Zirconium-doped crystals and their calculated distance to the site's neighbours and maximum gap near the Fermi level

The following table summarizes the distance to the site's neighbours and maximum gap near the Fermi level of 9 zirconium-doped crystals, as calculated with VASP at the PBEsol level.

\begin{tabular}{lrrrr}
\hline
crystal & crystal structure & defect & mean distance to neighbours (Å) & max. gap near the Fermi level (eV) \\
\hline
Ba4Nb2O9 & P6\_3/m & Zr-doped, cell of 30 atoms & 1.9936 & 3.7 \\
HfTiO4 & P2\_1/m & Zr-doped, cell of 24 atoms & 2.0246 & 3.4 \\
TaNbO5 & Immm & Zr-doped, cell of 28 atoms & 2.0806 & 2.0 \\
BaSnO3 & cubic perovskite & Zr-doped, cell of 35 atoms & 2.0824 & 1.7 \\
LiNbO2 & P6\_3/mmc & Zr-doped, cell of 32 atoms & 2.1653 & 1.4 \\
YScIn2N4 & R3m & Zr-doped, cell of 32 atoms & 2.2731 & 0.9 \\
Ga2In3N5 & Cm & Zr-doped, cell of 30 atoms & 2.0717 & 0.5 \\
TiNiSn & half-Heusler & Zr-doped, cell of 24 atoms & 2.5872 & 0.4 \\
Sc2InN3 & I4/mmm & Zr-doped, cell of 30 atoms & 2.2442 & 0.4 \\
\hline
\end{tabular}

In most cases, the distance to the site's neighbours is smaller where the maximum gap near the Fermi level is larger. This tendency does not hold for Zr-doped BaSnO3 and Zr-doped Ga2In3N5. Although Zr-doped BaSnO3 has the larger maximum gap near the Fermi level of the two (1.7 eV against 0.5 eV), its distance to the site's neighbours, 2.0824 Å, is larger than that of Zr-doped Ga2In3N5, 2.0717 Å. A mean maximum gap near the Fermi level of 2.4 eV is obtained for the 5 crystals that contain oxygen, and one of 0.6 eV for the remaining crystals.